**On the density and band gap of crystals that contain gallium**

Calculations with BLYP in SIESTA were made for 7 crystals that contain gallium, and the density and band gap obtained from them are listed below.

```
crystal,structure,density (g/cm³),band gap (eV)
V3Ga,Pm-3n,6.5,0.00
GaInCu2O4,Pnnm,5.8,0.24
GaN,zinc blende,5.7,1.35
Ta3Ga,Pm-3n,14.1,0.00
Nb3Ga,Pm-3n,8.0,0.00
GaInO3,R-3,6.3,0.98
Al2GaIn3Cu6O12,P-31m,5.5,0.44
```

For GaInCu2O4 and GaN, the density was almost the same (5.8 g/cm³ and 5.7 g/cm³), while the band gap was not (0.24 eV and 1.35 eV). Where the density was higher, the band gap was mostly smaller. An exception was found in GaN and Al2GaIn3Cu6O12. Although the density was higher for GaN (5.7 g/cm³) than for Al2GaIn3Cu6O12 (5.5 g/cm³), the band gap of GaN was larger: 1.35 eV against 0.44 eV.